The following table gives volume per atom and maximum zone-centre phonon frequency without LO shift for each of 9 crystals that contain tungsten, as calculated at the PBEsol level in the unnamed plane-wave code.

```
crystal           volume per atom (Å³)  max. phonon at Γ, no LO shift (cm⁻¹)
Nb2WCN2 (Amm2)                   10.56                                 651.0
ScWO4 (Cmmm)                     11.50                                 816.7
WSiC2 (R3m)                      11.51                                 780.6
LuWO4 (Cmmm)                     12.43                                 790.1
LaWO4 (Cmmm)                     14.24                                 783.7
Ti3WSi4 (Pmm2)                   14.49                                 434.5
TiTaW2Si4 (Pmm2)                 14.83                                 422.4
WMo (CsCl type)                  15.49                                 188.0
Al4CuW (I4/mmm)                  17.48                                 414.0
```

There is a general tendency for the maximum zone-centre phonon frequency without LO shift to be lower in crystals whose volume per atom is larger. An exception is found in LuWO4 and Nb2WCN2. The volume per atom is 12.43 Å³ for LuWO4 and 10.56 Å³ for Nb2WCN2, so LuWO4 has the larger volume per atom, while its maximum zone-centre phonon frequency without LO shift, 790.1 cm⁻¹, is higher than that of Nb2WCN2, 651.0 cm⁻¹. Crystals that contain oxygen, of which there are 3, show a mean maximum zone-centre phonon frequency without LO shift of 796.8 cm⁻¹, while the other crystals average 481.8 cm⁻¹. At the upper end of the maximum zone-centre phonon frequency without LO shift column stands ScWO4 with 816.7 cm⁻¹. At the lower end stands WMo with 188.0 cm⁻¹. The volume per atom is almost equal for LaWO4 (14.24 Å³) and Ti3WSi4 (14.49 Å³), whereas the maximum zone-centre phonon frequency without LO shift is 783.7 cm⁻¹ for the former and 434.5 cm⁻¹ for the latter.